Point defects in crystals that contain nickel: distance to the site's neighbours and change in volume per atom

The table below lists the distance to the site's neighbours and change in volume per atom of 10 point defects in crystals that contain nickel, which we calculate with MEAM in LAMMPS 22 Jul 2025.

| crystal | crystal structure | defect | mean distance to neighbours (Å) | change in volume (%) |
|---|---|---|---|---|
| Fe2Ni3 | R-3m | 16.7% Mn | 2.54 | 1.3 |
| V3Ni | Pm-3n | Ti-doped, cell of 32 atoms | 2.77 | 0.9 |
| FeNi6 | R-3m | 4.17% Mn | 2.52 | 0.4 |
| Fe2Co3Ni3 | Pmmm | 8.33% Mn | 2.53 | 0.3 |
| MnCo4Ni3 | P-4m2 | 6.25% Fe | 2.52 | 0.3 |
| Fe4Co3Ni | Im-3m | Mn-doped, cell of 32 atoms | 2.49 | 0.2 |
| FeNi3 | Cu3Au type | Mn-doped, cell of 32 atoms | 2.51 | 0.2 |
| Mn2CoNi9 | P4/mmm | Fe-doped, cell of 48 atoms | 2.52 | 0.0 |
| MnFe2Ni9 | P4/mmm | 5.56% Co | 2.52 | 0.0 |
| MnFeCoNi5 | P4/mmm | Cr-doped, cell of 32 atoms | 2.51 | -0.2 |

The change in volume per atom ranges from -0.2 % for Cr-doped MnFeCoNi5 to 1.3 % for Fe2Ni3 with 16.7% Mn. In most cases, a larger change in volume per atom goes together with a larger distance to the site's neighbours. The tendency does not hold for Mn-doped Fe4Co3Ni and Fe-doped Mn2CoNi9. With 0.2 % against 0.0 %, Mn-doped Fe4Co3Ni has the larger change in volume per atom, yet its distance to the site's neighbours (2.49 Å) is smaller than that of Fe-doped Mn2CoNi9 (2.52 Å). The tendency also fails for Mn-doped FeNi3 and MnFe2Ni9 with 5.56% Co. Mn-doped FeNi3 reaches a larger change in volume per atom than MnFe2Ni9 with 5.56% Co, 0.2 % against 0.0 %, and still ends up with a smaller distance to the site's neighbours: 2.51 Å compared with 2.52 Å. A mean change in volume per atom of 0.0 % holds for the 4 crystals that contain manganese, against 0.6 % for the remaining ones.